### The formation energy and volume per atom of crystals of space group P3m1 as calculated

Using the unnamed code with r2SCAN+rVV10, the formation energy and volume per atom were calculated for 15 crystals of space group P3m1, and the table below presents them side by side.

\begin{tabular}{lrr}
\hline
crystal & formation energy (eV/atom) & volume per atom (Å³) \\
\hline
Al2In4Sb5P & -0.206 & 31.180 \\
AlGa3In2Sb6 & -0.170 & 30.648 \\
Cd2AsBr & -0.453 & 30.628 \\
In5SbTe7Se2 & -0.377 & 30.179 \\
GaGeBi3Se7 & -0.382 & 26.264 \\
ScInSiS & -0.763 & 24.415 \\
TiSnSeS3 & -1.012 & 22.022 \\
GeSeS & -0.247 & 21.383 \\
TiSi3O8 & -3.023 & 18.516 \\
GaB2SbAs2 & 0.053 & 17.968 \\
Al2In4PN5 & -0.384 & 15.069 \\
AlB5P2N4 & -0.125 & 12.117 \\
W2MoO6 & -2.087 & 11.244 \\
TaSi2C3 & 0.459 & 10.945 \\
GaB5PN5 & -0.462 & 10.021 \\
\hline
\end{tabular}

The volume per atom ranges from 10.021 Å³ for GaB5PN5 up to 31.180 Å³ for Al2In4Sb5P, so these two crystals mark the smallest and the largest volume per atom in the table. The volume per atom does not appear to follow the formation energy in any clear way for these crystals. A close similarity in formation energy does not guarantee one in volume per atom. Cd2AsBr (−0.453 eV/atom) and GaB5PN5 (−0.462 eV/atom) are a case in point, with a volume per atom of 30.628 Å³ and 10.021 Å³.